### Computed ionisation energy, electron affinity and minimum direct gap for films that contain nitrogen

Each row of the table is one of 7 films that contain nitrogen, and the columns give the ionisation energy, electron affinity and minimum direct gap. These values were obtained by calculation with r2SCAN+D3(BJ) in GPAW. The structures used here were relaxed beforehand with PBEsol, another method.

```
crystal,crystal structure,film,ionisation energy (eV),electron affinity (eV),minimum direct gap (eV)
InN(110),zinc blende,7.1 Å,5.5,4.65,0.8
GaInAsN(11-20),P3m1,7.2 Å,4.8,4.45,0.6
Si3N4(0001),P6_3/m,4.4 Å,6.0,4.31,1.8
Ga3InN4(010),Cm,8.2 Å,5.8,4.27,1.5
InAlN2(110),I-42d,10.0 Å,5.5,4.13,1.6
AlGaInN3(100),P2_1,9.8 Å,5.6,3.83,1.8
Li3N(10-10),P6/mmm,12.5 Å,2.8,1.64,1.4
```

As a rough rule, crystals with a higher ionisation energy also tend to have a larger minimum direct gap. Not every pair follows this rule. InN(110) has a higher ionisation energy than Li3N(10-10) (5.5 eV against 2.8 eV), yet its minimum direct gap is smaller: 0.8 eV against 1.4 eV.